Net spin moments per atom of crystals of space group Pmmm

The table gives the net spin moments per atom calculated for 16 crystals of space group Pmmm. The calculations were performed with VASP at the r2SCAN level. Prior to these calculations, all structures were relaxed at the PBEsol level. The mean atomic mass is included for reference and is derived from the chemical formula rather than from the calculations.

| crystal | mean atomic mass (u) | net moment per atom (μB) |
|---|---|---|
| Fe3Co3Ni2 | 58 | 1.854 |
| Mn3Fe3Ge2 | 60 | 1.710 |
| Fe3CoNi8 | 58 | 1.373 |
| Mn2Ni3Pt3 | 109 | 1.311 |
| MnCoNi5Au | 76 | 1.077 |
| CoNi8Pt3 | 93 | 0.780 |
| Sr2MnInO5F | 44 | 0.311 |
| Sr2MnAlO5F | 36 | 0.308 |
| Sr2MnGaO5F | 40 | 0.307 |
| Zr5CrN6 | 49 | 0.229 |
| Ta2NbVS8 | 64 | 0.168 |
| Al4CoNi2Ru | 48 | 0.051 |
| MnFeAu2 | 126 | 0.000 |
| CdFeTeS | 82 | 0.000 |
| TiCrCN | 31 | 0.000 |
| MnCoNi2 | 58 | 0.000 |

No monotonic trend in the net spin moment per atom is observed down the group in the series Sr2MnAlO5F 0.308 μB, Sr2MnGaO5F 0.307 μB, Sr2MnInO5F 0.311 μB. The mean atomic mass does not vary in any systematic way with the net spin moment per atom for these crystals. Averaged over the 7 crystals that contain nickel, the net spin moment per atom is 0.921 μB. For the rest of the table, the average is 0.337 μB.